# Table: effective hole mass, minimum direct gap and lattice parameter c of crystals of space group I-42m

The 8 crystals of space group I-42m in the following table were each treated with HSE06 in VASP, and the table shows the calculated effective hole mass, minimum direct gap and lattice parameter c.

```
crystal     hole mass (mₑ)  minimum direct gap (eV)    c (Å)
Mg2GaAgS4              1.9                      3.4  10.7737
TiCu2HgS4              0.7                      1.5  10.7333
LiMg2AlSe4             0.7                      3.9  11.3067
Li2CdSnS4              0.6                      3.1  11.3368
GaCd2AuS4              0.5                      1.4  11.2067
CdCu2SnS4              0.4                      1.2  10.9230
Cu2HgSiSe4             0.4                      1.0  11.0289
CdCu2SiTe4             0.2                      1.3  11.9160
```

The largest minimum direct gap here is that of LiMg2AlSe4, 3.9 eV, and the smallest is found for Cu2HgSiSe4, 1.0 eV. If the crystals are compared in pairs, the one with the larger minimum direct gap usually also has the larger effective hole mass.

Compare CdCu2SiTe4 with Cu2HgSiSe4: CdCu2SiTe4 has the larger minimum direct gap (1.3 eV against 1.0 eV) but the smaller effective hole mass (0.2 mₑ against 0.4 mₑ). Of the crystals in the table, 4 contain copper. Their mean minimum direct gap is 1.2 eV, whereas that of the rest is 3.0 eV.